Using PBE+U in VASP, we computed the volume per atom, maximum atomic spin moment and band gap on the k-point mesh of 16 crystals that contain silicon. The table summarizes these results. A gap below 0.1 eV counts as zero.

| crystal | volume per atom (Å³) | max. spin moment of an atom (μB) | gap on the k-point mesh (eV) |
|---|---|---|---|
| Rb3FeSi2O7 (C2/c) | 18.22 | 4.2 | 2.9 |
| Fe2SiO4 (Pnma) | 11.42 | 3.8 | 2.9 |
| BaEuSi4 (Pnma) | 26.78 | 6.7 | 0.6 |
| LiGd2SiGe2 (Pnnm) | 21.03 | 7.0 | 0.0 |
| GdCoNi8Si2 (I4_1/amd) | 12.26 | 6.9 | 0.0 |
| Mn3FeSiO7 (P6_3) | 11.68 | 4.5 | 0.0 |
| Na4Eu2SiAs4 (Cc) | 26.76 | 6.8 | 0.4 |
| EuPd6Si6 (Ibam) | 15.98 | 6.7 | 0.0 |
| Rb4NiSi2O7 (P-1) | 19.42 | 1.7 | 2.8 |
| Cr2SiO5 (Cmc2_1) | 12.35 | 3.0 | 1.6 |
| KCr3Si2O9 (Cmcm) | 12.82 | 2.9 | 2.5 |
| Li4NiSi2O7 (Cc) | 10.33 | 1.8 | 3.7 |
| Ba2CrSi2O8 (Pba2) | 14.94 | 2.1 | 1.4 |
| Ca2Co2SiO7 (P-42_1m) | 13.21 | 3.0 | 2.0 |
| SrCr2Si2O8 (P-3c1) | 15.07 | 2.9 | 2.2 |
| EuSiPbO4 (P2_12_12_1) | 15.18 | 6.7 | 1.4 |

Among these crystals, the maximum atomic spin moment is largest for LiGd2SiGe2 (7.0 μB). It is smallest for Rb4NiSi2O7 (1.7 μB). A larger band gap on the k-point mesh usually goes with a smaller maximum atomic spin moment in this set.

The trend does not hold for Rb3FeSi2O7 and Ba2CrSi2O8. Rb3FeSi2O7 has a band gap on the k-point mesh of 2.9 eV, which is larger than the 1.4 eV of Ba2CrSi2O8. Its maximum atomic spin moment of 4.2 μB is still larger than the 2.1 μB of Ba2CrSi2O8. The mean maximum atomic spin moment is 3.3 μB over the 11 crystals that contain oxygen. It is 6.8 μB over the remaining crystals.